The table below lists the defect formation energy and maximum shift of a host atom of 11 nitrogen vacancies, calculated with PBE in VASP 6.6.1.

```
crystal     crystal structure                                               defect  defect formation energy (eV)  max. shift of a host atom (Å)
AlInSbN                   R3m                          N vacancy, cell of 27 atoms                           0.0                           0.96
CaN2                   I4/mmm                          N vacancy, cell of 23 atoms                           0.1                           0.36
In3AsN2                P6_3mc            N vacancy (site 2 of 2), cell of 35 atoms                           1.0                           0.20
GaInN2                   P3m1            N vacancy (site 3 of 6), cell of 35 atoms                           1.1                           0.15
Sc4InN5                  C2/m  N vacancy (next to 2 In and 4 Sc), cell of 29 atoms                           2.1                           0.14
Y3Sc2AlN6                P3m1            N vacancy (site 5 of 6), cell of 35 atoms                           3.2                           0.12
TaMo2N3                  Pmm2            N vacancy (site 3 of 4), cell of 23 atoms                           1.3                           0.09
Nb2VN3                  P-6m2   N vacancy (next to 3 Nb and 3 V), cell of 23 atoms                           4.0                           0.07
Ga3AlN4                  P3m1            N vacancy (site 4 of 4), cell of 31 atoms                           3.6                           0.07
Ti3Al2MoN2               P3m1  N vacancy (next to 3 Mo and 3 Ti), cell of 31 atoms                           2.1                           0.06
ScAlN2                   R-3m           N vacancy (next to 6 Sc), cell of 31 atoms                           3.9                           0.05
```

- The maximum shift of a host atom and the defect formation energy tend to move in opposite directions: where the maximum shift of a host atom is larger, the defect formation energy is mostly lower.
- The tendency does not hold for the N vacancy in Sc4InN5 and the N vacancy in TaMo2N3. Although the maximum shift of a host atom of the N vacancy in Sc4InN5 is larger (0.14 Å, compared with 0.09 Å), its defect formation energy of 2.1 eV is higher than the 1.3 eV of the N vacancy in TaMo2N3.
- The defect formation energy ranges from 0.0 eV for the N vacancy in AlInSbN to 4.0 eV for the N vacancy in Nb2VN3.
- Of the crystals in the table, 4 contain indium. Their mean defect formation energy is 1.1 eV, while that of the other crystals is 2.6 eV.

For the defect energies, the defects are neutral and atoms are exchanged with the pure elements.